Calculated band gap and surface energy for films that contain oxygen

Using PBE in CP2K 2026.2, the band gap and surface energy were calculated for 17 films that contain oxygen, and the results are tabulated below.

```json
[
  {"crystal": "ScTaO4(100)", "crystal structure": "Cmmm", "film": "13.4 Å", "band gap (eV)": 1.10, "surface energy (J/m²)": 1.611},
  {"crystal": "NaCoO2(11-20)", "crystal structure": "R-3m", "film": "7.3 Å", "band gap (eV)": 0.00, "surface energy (J/m²)": 1.589},
  {"crystal": "SiGeO4(001)", "crystal structure": "P2_1", "film": "7.1 Å", "band gap (eV)": 2.73, "surface energy (J/m²)": 1.395},
  {"crystal": "HfO2(001)", "crystal structure": "I4_1/amd", "film": "13.2 Å", "band gap (eV)": 3.40, "surface energy (J/m²)": 1.380},
  {"crystal": "TaWO4(010)", "crystal structure": "Cmmm", "film": "14.2 Å", "band gap (eV)": 0.00, "surface energy (J/m²)": 1.234},
  {"crystal": "HfWO4(101)", "crystal structure": "P4/mmm", "film": "5.8 Å", "band gap (eV)": 0.00, "surface energy (J/m²)": 0.999},
  {"crystal": "AlPO4(001)", "crystal structure": "P2_1", "film": "9.0 Å", "band gap (eV)": 3.64, "surface energy (J/m²)": 0.878},
  {"crystal": "HfTaO4(11-20)", "crystal structure": "R-3m", "film": "3.5 Å", "band gap (eV)": 0.00, "surface energy (J/m²)": 0.832},
  {"crystal": "In2O3(10-11)", "crystal structure": "R-3c", "film": "6.9 Å", "band gap (eV)": 1.60, "surface energy (J/m²)": 0.826},
  {"crystal": "TaAlO4(010)", "crystal structure": "Pbcn", "film": "5.7 Å", "band gap (eV)": 4.39, "surface energy (J/m²)": 0.782},
  {"crystal": "In2Ge2O7(110)", "crystal structure": "C2/m", "film": "10.6 Å", "band gap (eV)": 1.43, "surface energy (J/m²)": 0.741},
  {"crystal": "Ba2PdO3(010)", "crystal structure": "Immm", "film": "4.1 Å", "band gap (eV)": 0.71, "surface energy (J/m²)": 0.673},
  {"crystal": "ZnO(001)", "crystal structure": "rock salt", "film": "6.5 Å", "band gap (eV)": 0.64, "surface energy (J/m²)": 0.592},
  {"crystal": "CoPdSeO(11-20)", "crystal structure": "R3m", "film": "4.8 Å", "band gap (eV)": 0.00, "surface energy (J/m²)": 0.555},
  {"crystal": "HfSiO4(10-10)", "crystal structure": "P6_3mc", "film": "5.1 Å", "band gap (eV)": 4.67, "surface energy (J/m²)": 0.428},
  {"crystal": "LiInO(110)", "crystal structure": "P4/mmm", "film": "8.6 Å", "band gap (eV)": 0.00, "surface energy (J/m²)": 0.390},
  {"crystal": "CsLiTeO4(100)", "crystal structure": "I-4", "film": "12.1 Å", "band gap (eV)": 2.70, "surface energy (J/m²)": 0.248}
]
```

In this table the band gap and the surface energy show no clear relation. With band gap values of 2.73 eV and 2.70 eV, SiGeO4(001) and CsLiTeO4(100) are nearly matched, while their surface energy values of 1.395 J/m² and 0.248 J/m² are not.